# Poisson's ratio, Young's modulus, effective hole mass and density in a set of crystals that contain oxygen

This table holds calculated Poisson's ratio, Young's modulus, effective hole mass and density for 6 crystals that contain oxygen. The method was PBEsol, run in the unnamed code.

```json
[
  {"crystal": "SrNiO3", "structure": "P6_3mc", "Poisson's ratio": 0.3614, "Young's modulus (GPa)": 69, "hole mass (mₑ)": 3.72, "density (g/cm³)": 5.4},
  {"crystal": "SrCaMg2O8", "structure": "P-1", "Poisson's ratio": 0.3429, "Young's modulus (GPa)": 102, "hole mass (mₑ)": 1.35, "density (g/cm³)": 3.7},
  {"crystal": "AlGaAg2O4", "structure": "P-3m1", "Poisson's ratio": 0.3461, "Young's modulus (GPa)": 151, "hole mass (mₑ)": 0.91, "density (g/cm³)": 6.8},
  {"crystal": "TiO2", "structure": "I4_1/amd", "Poisson's ratio": 0.3627, "Young's modulus (GPa)": 158, "hole mass (mₑ)": 1.41, "density (g/cm³)": 3.9},
  {"crystal": "HfTiPb2O6", "structure": "P4/mmm", "Poisson's ratio": 0.2812, "Young's modulus (GPa)": 240, "hole mass (mₑ)": 0.43, "density (g/cm³)": 9.4},
  {"crystal": "HfGeO4", "structure": "Pmn2_1", "Poisson's ratio": 0.2856, "Young's modulus (GPa)": 288, "hole mass (mₑ)": 1.77, "density (g/cm³)": 8.0}
]
```

- HfGeO4 has the highest Young's modulus in the table, at 288 GPa. SrNiO3 has the lowest Young's modulus, at 69 GPa.
- Here Young's modulus and density mostly rise together. A higher Young's modulus usually comes with a higher density.
- SrCaMg2O8 is an exception. Its Young's modulus is higher than that of SrNiO3 (102 GPa against 69 GPa). Yet its density is lower: 3.7 g/cm³ against 5.4 g/cm³.

Not all of these crystals are known to be makeable. Some exist only on paper, and these calculations do not settle the matter.